# Films with (001) faces: calculated band gap, electron affinity and ionisation energy

For 15 films with (001) faces, the table reports band gap, electron affinity and ionisation energy. All entries come from PBEsol calculations run in the unnamed code.

```
crystal         crystal structure                    film  band gap (eV)  electron affinity (eV)  ionisation energy (eV)
HfO2(001)                       –  10 Å, O at the surface           3.65                    3.64                    7.29
ZnMoO4(001)                  P2/c                   4.9 Å           3.24                    4.60                    7.84
SiGe(001)                    C2/c         7.2 Å, H-capped           0.89                    3.60                    4.49
GeTe(001)                  P4/nmm                  13.3 Å           0.40                    4.14                    4.54
HfGeO4(001)                I4_1/a                  10.5 Å           3.73                    3.85                    7.57
RuS2(001)                    Pa-3                   8.4 Å           0.80                    4.24                    5.04
LiBr(001)               rock salt                  13.5 Å           4.92                    1.66                    6.58
Ba2CuP2O8(001)                  –  13 Å, O at the surface           0.47                    4.53                    5.00
ZrO2(001)                    Pnma                  19.4 Å           3.78                    2.42                    6.20
Th2CeO6(001)                 Immm                   5.8 Å           1.58                    2.58                    4.16
SiGeN2O(001)                 P2_1                   9.6 Å           2.68                    3.84                    6.52
RuP4(001)                     P-1                  18.6 Å           0.38                    4.72                    5.10
Ge2SnO6(001)                 C2/c                   5.3 Å           1.32                    5.76                    7.08
PtI2(001)                  P2_1/c                   6.8 Å           0.35                    5.17                    5.52
MgH2(001)                  rutile                  18.0 Å           3.22                    2.13                    5.35
```

As a rule, though not always, the entries with a larger band gap show a smaller electron affinity. Consider ZnMoO4(001) and SiGe(001). Although the band gap of ZnMoO4(001) is larger (3.24 eV against 0.89 eV), its electron affinity is larger: 4.60 eV against 3.60 eV. HfGeO4(001) is another exception: its band gap is larger than that of Th2CeO6(001) (3.73 eV vs. 1.58 eV), yet its electron affinity is larger (3.85 eV vs. 2.58 eV). At 5.76 eV, the electron affinity of Ge2SnO6(001) is the largest listed. LiBr(001) sits at the other end with 1.66 eV.